A table of volume per atom and maximum zone-centre phonon frequency without LO shift for crystals that contain titanium

Calculated volume per atom and maximum zone-centre phonon frequency without LO shift are given for 6 crystals that contain titanium, using PET-MAD-S 1.6+D3(BJ) as implemented in UPET 0.3.1. Unlike the other columns, the mean atomic mass comes from the formula alone.

\begin{tabular}{lrrrr}
\hline
crystal & structure & volume per atom (Å³) & max. phonon at Γ, no LO shift (cm⁻¹) & mean atomic mass (u) \\
\hline
HfTiCl8 & P2 & 25.966 & 448.97 & 51.00 \\
TiPtS4 & P2/m & 19.037 & 360.20 & 61.86 \\
TiWO5 & I4mm & 17.117 & 1030.68 & 44.53 \\
ZrHf2TiO8 & C222 & 13.376 & 823.49 & 52.01 \\
TiSiC2 & R3m & 11.540 & 799.33 & 24.99 \\
TiO2 & P4\_2/nmc & 9.763 & 673.47 & 26.62 \\
\hline
\end{tabular}

We find the smallest volume per atom for TiO2, 9.763 Å³, and the largest for HfTiCl8, 25.966 Å³. Where the volume per atom is larger, the mean atomic mass is usually higher too. An exception is HfTiCl8, whose volume per atom of 25.966 Å³ exceeds that of TiPtS4 (19.037 Å³), yet whose mean atomic mass (51.00 u) is lower than that of TiPtS4 (61.86 u).